## Calculated elastic constant C12 and band gap of crystals of two elements

For each of 10 crystals of two elements the table gives elastic constant C12 and band gap from r2SCAN+rVV10 calculations run in the unnamed plane-wave code.

<table>
<tr><th>crystal</th><th>structure</th><th>C12 (GPa)</th><th>band gap (eV)</th></tr>
<tr><td>PbBr2</td><td>P3m1</td><td>13.51</td><td>2.87</td></tr>
<tr><td>ZrSe2</td><td>CdI2 type</td><td>24.68</td><td>0.60</td></tr>
<tr><td>GeTe</td><td>R3m</td><td>19.09</td><td>0.51</td></tr>
<tr><td>PtGe</td><td>zinc blende</td><td>119.74</td><td>0.00</td></tr>
<tr><td>AlRh</td><td>CsCl type</td><td>160.73</td><td>0.00</td></tr>
<tr><td>CaPd5</td><td>P6/mmm</td><td>94.25</td><td>0.00</td></tr>
<tr><td>Bi5Sb3</td><td>R3m</td><td>28.72</td><td>0.00</td></tr>
<tr><td>AlRu</td><td>CsCl type</td><td>160.26</td><td>0.00</td></tr>
<tr><td>InGe</td><td>zinc blende</td><td>49.86</td><td>0.00</td></tr>
<tr><td>CrB2</td><td>P6_3/mmc</td><td>127.79</td><td>0.00</td></tr>
</table>

AlRh has the highest elastic constant C12 in the table (160.73 GPa), and PbBr2 has the lowest elastic constant C12 (13.51 GPa). In this table, a larger band gap usually comes with a lower elastic constant C12. Not every pair fits. Although the band gap of ZrSe2 is larger than that of GeTe (0.60 eV, 0.51 eV), its elastic constant C12, 24.68 GPa, is higher than the 19.09 GPa of GeTe.